This table holds calculated values for 6 zirconium-doped crystals. It gives their substitution energy, distance to the site's neighbours, maximum atomic spin moment and change in volume per atom. PBEsol in Quantum ESPRESSO 7.5 was used.

```
crystal    crystal structure                      defect  substitution energy (eV)  mean distance to neighbours (Å)  max. spin moment of an atom (μB)  change in volume (%)
ScMnO3                P6_3cm  Zr-doped, cell of 30 atoms                     0.311                             2.15                             3.052                 1.281
CrN                rock salt  Zr-doped, cell of 32 atoms                    -2.657                             2.15                             1.784                 3.143
HfCoSi          half-Heusler  Zr-doped, cell of 24 atoms                    -0.030                             2.48                             0.423                 0.169
V2AlAuO7                  C2  Zr-doped, cell of 33 atoms                    -1.238                             2.00                             0.345                 2.536
TiAu2                 I4/mmm  Zr-doped, cell of 27 atoms                    -0.341                             2.83                             0.311                 1.351
Li2TaNbO6                 R3  Zr-doped, cell of 40 atoms                     1.595                             2.08                             0.070                 1.214
```

Crystals with a larger change in volume per atom mostly have a lower substitution energy. Compare Zr-doped ScMnO3 and Zr-doped HfCoSi. Zr-doped ScMnO3 has a larger change in volume per atom, 1.281 % against 0.169 %. Yet its substitution energy is higher, 0.311 eV against -0.030 eV. The change in volume per atom is largest for Zr-doped CrN (3.143 %) and smallest for Zr-doped HfCoSi (0.169 %).

The defects carry no charge. Their energies refer to the pure elements as the source and sink of atoms.